Calculated values of the gap between filled and empty levels and maximum atomic spin moment are reported here for 8 nitrogen interstitials. All calculations used LDA as implemented in SIESTA 5.4.2. All calculations start from geometries previously relaxed with PBEsol.

\begin{tabular}{lrrrr}
\hline
crystal & crystal structure & defect & gap between filled and empty levels (eV) & max. spin moment of an atom (μB) \\
\hline
Si3N4 & P6\_3/m & N interstitial, cell of 29 atoms & 0.38 & 0.37 \\
Si3Ge3N8 & R3 & N interstitial, cell of 29 atoms & 0.24 & 0.36 \\
HfSi5N8 & I-4 & N interstitial, cell of 29 atoms & 0.04 & 0.34 \\
AlN & wurtzite & N interstitial, cell of 37 atoms & 0.03 & 0.47 \\
GaAl3N4 & Pm-3m & N interstitial, cell of 33 atoms & 0.00 & 0.25 \\
GaInN2 & P3m1 & N interstitial, cell of 37 atoms & 0.00 & 0.42 \\
GaN & wurtzite & N interstitial, cell of 37 atoms & 0.00 & 0.45 \\
Si5GeN8 & I-4 & N interstitial, cell of 29 atoms & 0.00 & 0.44 \\
\hline
\end{tabular}

No clear relation between gap between filled and empty levels and maximum atomic spin moment is evident in this table. A mean gap between filled and empty levels of 0.17 eV is found for the 4 entries that contain silicon, as against 0.01 eV for the others.